**Effective electron mass, effective hole mass and band gap for a set of crystals that contain aluminium**

Calculations with PW91 in SIESTA 5.4.2 have given us the effective electron mass, effective hole mass and band gap of 7 crystals that contain aluminium, which are set out in the table below. All calculations start from structures that had previously been relaxed with PBE. The mean atomic mass depends only on the formula, so it is not an outcome of the calculations.

| crystal | mean atomic mass (u) | electron mass (mₑ) | hole mass (mₑ) | band gap (eV) |
|---|---|---|---|---|
| CaHfAl2O6 (Imm2) | 37 | 1.15 | 1.2 | 4.1 |
| ScAlInN3 (P3m1) | 38 | 0.52 | 0.7 | 1.7 |
| Sc2AlGaS6 (R3) | 38 | 0.69 | 0.7 | 1.0 |
| ScAlGa2In2N6 (Cm) | 44 | 0.17 | 0.5 | 1.3 |
| Al6Sb3AsP2 (Cm) | 55 | 0.14 | 0.2 | 0.4 |
| Al6Sb3As2P (Cm) | 59 | 0.12 | 0.2 | 0.5 |
| AlGa4As5 (Cm) | 68 | 0.03 | 0.1 | 0.5 |

Of all the entries, CaHfAl2O6 shows the largest effective hole mass, namely 1.2 mₑ, and AlGa4As5 the smallest, namely 0.1 mₑ. In most cases, the crystals whose effective hole mass is larger are those whose mean atomic mass is lower. The 3 crystals that contain arsenic have a mean effective hole mass of 0.2 mₑ, against 0.8 mₑ for the remaining ones.